**A table of calculated mean nearest-neighbour distance, effective electron mass, formation energy and density for crystals that contain sulfur**

Calculations with r2SCAN in GPAW 26.7.0 gave the mean nearest-neighbour distance, effective electron mass, formation energy and density for 11 crystals that contain sulfur, which are tabulated below.

```json
[
  {"crystal": "Zn4SeS3 (Pm)", "mean nearest-neighbour distance (Å)": 2.3405, "electron mass (mₑ)": 0.18, "formation energy (eV/atom)": -0.9596, "density (g/cm³)": 4.484},
  {"crystal": "Zn2SeS (R3m)", "mean nearest-neighbour distance (Å)": 2.3564, "electron mass (mₑ)": 0.17, "formation energy (eV/atom)": -0.9187, "density (g/cm³)": 4.792},
  {"crystal": "Cd4Hg2Se5S (P3m1)", "mean nearest-neighbour distance (Å)": 2.6311, "electron mass (mₑ)": 0.05, "formation energy (eV/atom)": -0.5919, "density (g/cm³)": 6.199},
  {"crystal": "YVS4 (I4_1/amd)", "mean nearest-neighbour distance (Å)": 2.2477, "electron mass (mₑ)": 0.62, "formation energy (eV/atom)": -1.4727, "density (g/cm³)": 3.078},
  {"crystal": "Ag3SBr (R3)", "mean nearest-neighbour distance (Å)": 2.5884, "electron mass (mₑ)": 0.22, "formation energy (eV/atom)": -0.2827, "density (g/cm³)": 6.443},
  {"crystal": "ZnHgSeS (P3m1)", "mean nearest-neighbour distance (Å)": 2.4584, "electron mass (mₑ)": 0.08, "formation energy (eV/atom)": -0.5643, "density (g/cm³)": 6.435},
  {"crystal": "ZnCdSeS (P3m1)", "mean nearest-neighbour distance (Å)": 2.4493, "electron mass (mₑ)": 0.14, "formation energy (eV/atom)": -0.8187, "density (g/cm³)": 5.018},
  {"crystal": "Lu2BeP2S (P-6m2)", "mean nearest-neighbour distance (Å)": 2.3601, "electron mass (mₑ)": 0.57, "formation energy (eV/atom)": -1.2068, "density (g/cm³)": 5.323},
  {"crystal": "ZnAg2SiS4 (I-42m)", "mean nearest-neighbour distance (Å)": 2.2742, "electron mass (mₑ)": 0.22, "formation energy (eV/atom)": -0.5918, "density (g/cm³)": 4.365},
  {"crystal": "Zn3SnSe2S2 (Cmm2)", "mean nearest-neighbour distance (Å)": 2.4044, "electron mass (mₑ)": 0.29, "formation energy (eV/atom)": -0.6655, "density (g/cm³)": 4.820},
  {"crystal": "Mn2SeSO8 (Amm2)", "mean nearest-neighbour distance (Å)": 1.6548, "electron mass (mₑ)": 0.53, "formation energy (eV/atom)": -1.4101, "density (g/cm³)": 3.799}
]
```

The mean nearest-neighbour distance tended to fall as the effective electron mass rose. The comparison of Lu2BeP2S with ZnAg2SiS4 ran counter to this: an effective electron mass of 0.57 mₑ against 0.22 mₑ came with a mean nearest-neighbour distance of 2.3601 Å against 2.2742 Å, so the mean nearest-neighbour distance of Lu2BeP2S was larger. For the 6 crystals that contain zinc, the mean effective electron mass came to 0.18 mₑ. For the remaining crystals it came to 0.40 mₑ.